The table lists the density and mean nearest-neighbour distance of 11 crystals of space group P6_3mc, calculated with PET-OMat-S in UPET 0.3.1. The values of mean atomic mass were taken from the formulas and were not part of the computed results.

| crystal | density (g/cm³) | mean nearest-neighbour distance (Å) | mean atomic mass (u) |
|---|---|---|---|
| CaHClO | 2.340 | 1.758 | 23.1 |
| Li2NbCo3O8 | 5.063 | 1.889 | 29.4 |
| HfSi2C3 | 6.064 | 1.945 | 45.1 |
| GeSnC2 | 6.233 | 2.046 | 53.8 |
| HfSiC2 | 7.161 | 1.961 | 57.6 |
| SiSn6O8 | 5.057 | 1.959 | 57.9 |
| NbInC2 | 6.122 | 2.073 | 57.9 |
| SiGe3 | 4.466 | 2.439 | 61.5 |
| In3As2P | 5.086 | 2.631 | 87.5 |
| YAuSn | 9.383 | 2.886 | 134.9 |
| ZrHfVRe3 | 14.132 | 2.760 | 146.5 |

With 2.886 Å, YAuSn showed the largest mean nearest-neighbour distance of all entries. At the other end, the mean nearest-neighbour distance of CaHClO was 1.758 Å. Crystals with a higher mean atomic mass generally had a larger mean nearest-neighbour distance, although the trend was not strict. Compared with GeSnC2, SiSn6O8 had a higher mean atomic mass (57.9 u against 53.8 u) but a smaller mean nearest-neighbour distance (1.959 Å against 2.046 Å), contrary to the trend.